Listed below are the maximum shift of a host atom, gap between filled and empty levels and outward shift of the neighbours of 11 oxygen vacancies. All values were obtained from PBEsol calculations in VASP 6.6.1.

```
crystal    crystal structure                                                                                         defect  max. shift of a host atom (Å)  gap between filled and empty levels (eV)  mean outward shift of neighbours (Å)
Cd4SiGeO8               P2/m                                                     O vacancy (next to 1 Si), cell of 27 atoms                           0.21                                     0.000                                   0.2
Li3BrO                 Pm-3m                                                                    O vacancy, cell of 39 atoms                           0.09                                     1.169                                   0.1
Al2GaInO6                 R3                                                      O vacancy (site 2 of 2), cell of 39 atoms                           0.30                                     1.834                                   0.0
MgTa2O6             P4_2/mnm                                                      O vacancy (site 2 of 2), cell of 35 atoms                           0.05                                     0.653                                   0.0
Cd2SnO4                 Pbam                                                      O vacancy (1-fold site), cell of 27 atoms                           0.08                                     0.000                                  -0.1
ZnN2O6                  Pa-3                                                                    O vacancy, cell of 35 atoms                           0.27                                     2.817                                  -0.1
SiSn3O8                 Cmmm                                                     O vacancy (next to 3 Sn), cell of 23 atoms                           0.18                                     1.480                                  -0.1
Al2O3                    R3m                                                      O vacancy (site 2 of 3), cell of 34 atoms                           0.67                                     3.088                                  -0.1
HfSnO4                  Cmmm  O vacancy (next to 2 Hf and 1 Sn), −0.75% biaxial strain in the (001) plane, cell of 23 atoms                           0.64                                     2.174                                  -0.1
SiO2                      P1                                                      O vacancy (site 1 of 8), cell of 23 atoms                           0.29                                     4.729                                  -0.2
Ta3NbO10                Amm2                                                      O vacancy (site 5 of 6), cell of 27 atoms                           0.27                                     0.680                                  -0.2
```

The O vacancy in Al2O3 has the largest maximum shift of a host atom of all entries, 0.67 Å, while the O vacancy in MgTa2O6 has the smallest maximum shift of a host atom, 0.05 Å. The gap between filled and empty levels tends to increase with the maximum shift of a host atom: crystals whose maximum shift of a host atom is larger mostly have a larger gap between filled and empty levels. Although the maximum shift of a host atom of the O vacancy in Cd4SiGeO8 (0.21 Å) is larger than that of the O vacancy in Li3BrO (0.09 Å), the gap between filled and empty levels of the O vacancy in Cd4SiGeO8 (0.000 eV) is smaller than that of the O vacancy in Li3BrO (1.169 eV).